# Table of bulk modulus, density and shear modulus for crystals that contain titanium

For 7 crystals that contain titanium, the bulk modulus, density and shear modulus were calculated with r2SCAN in the unnamed code and are given below.

```json
[
  {"crystal": "Ti2C", "structure": "Fd-3m", "bulk modulus (GPa)": 148, "density (g/cm³)": 4.47, "shear modulus (GPa)": 81.3},
  {"crystal": "Ca2Ti2O5", "structure": "P4/mmm", "bulk modulus (GPa)": 156, "density (g/cm³)": 3.91, "shear modulus (GPa)": 77.3},
  {"crystal": "Ba2ZrTiO6", "structure": "P4/mmm", "bulk modulus (GPa)": 169, "density (g/cm³)": 6.14, "shear modulus (GPa)": 107.8},
  {"crystal": "TiSnP2N6", "structure": "Imm2", "bulk modulus (GPa)": 178, "density (g/cm³)": 3.90, "shear modulus (GPa)": 44.8},
  {"crystal": "HfTiN", "structure": "Pmn2_1", "bulk modulus (GPa)": 202, "density (g/cm³)": 9.62, "shear modulus (GPa)": 116.7},
  {"crystal": "Ti2GeSnO8", "structure": "Pmmm", "bulk modulus (GPa)": 229, "density (g/cm³)": 5.43, "shear modulus (GPa)": 117.6},
  {"crystal": "Ti4CN3", "structure": "P4/mmm", "bulk modulus (GPa)": 288, "density (g/cm³)": 5.29, "shear modulus (GPa)": 208.3}
]
```

Crystals with a higher shear modulus tend to have a higher density as well. Compare Ti4CN3 and Ba2ZrTiO6: shear modulus 208.3 GPa and 107.8 GPa, density 5.29 g/cm³ and 6.14 g/cm³. Despite the higher shear modulus, Ti4CN3 has the lower density. For HfTiN and Ti2GeSnO8 the shear modulus nearly matches (116.7 GPa, 117.6 GPa), while the density clearly does not (9.62 g/cm³, 5.43 g/cm³).